The following table holds results for 15 crystals that contain aluminium, namely their density and mean nearest-neighbour distance. These were computed with PET-OMat-S in UPET 0.3.1. The mean atomic mass is taken from the formula of each crystal and does not come from the calculations.

\begin{tabular}{lrrrr}
\hline
crystal & structure & density (g/cm³) & mean atomic mass (u) & mean nearest-neighbour distance (Å) \\
\hline
AlGaO3 & Cm & 4.7 & 28.94 & 1.8420 \\
VAlO3 & cubic perovskite & 4.3 & 25.18 & 1.9713 \\
Sc2AlGa2N5 & I4mm & 5.2 & 32.64 & 2.0669 \\
Al4SiSN2 & I-42m & 2.6 & 24.51 & 2.0786 \\
AlNi4CuSe8 & F-43m & 6.0 & 68.36 & 2.4226 \\
Al6SbAs4P & Cm & 3.5 & 51.19 & 2.4607 \\
GaAlAs2 & P-4m2 & 4.3 & 61.64 & 2.4841 \\
Al5Sb2As2P & Cm & 3.7 & 55.92 & 2.4936 \\
Al5Co2Ru3 & C2/m & 7.2 & 55.60 & 2.5228 \\
AlGaInAs3 & Imm2 & 4.7 & 72.72 & 2.5249 \\
Al3NiRhRu & P4mm & 7.3 & 57.27 & 2.5478 \\
VAl2 & P6/mmm & 3.9 & 34.97 & 2.5774 \\
Al8Ni2CuAgPt4 & Imm2 & 9.5 & 80.31 & 2.5855 \\
AlAg & Fd-3m & 6.5 & 67.43 & 2.8242 \\
Sr2Al2GaGe & Pmm2 & 3.9 & 61.93 & 2.8314 \\
\hline
\end{tabular}

As a general tendency, the mean atomic mass and the mean nearest-neighbour distance rise together: crystals whose mean atomic mass is higher usually have a larger mean nearest-neighbour distance. This does not hold for AlNi4CuSe8 and VAl2. Although AlNi4CuSe8 has the higher mean atomic mass of the two (68.36 u against 34.97 u), its mean nearest-neighbour distance is smaller, at 2.4226 Å against 2.5774 Å. At 2.8314 Å, the mean nearest-neighbour distance of Sr2Al2GaGe is the largest in this set, while AlGaO3 has the smallest mean nearest-neighbour distance, 1.8420 Å.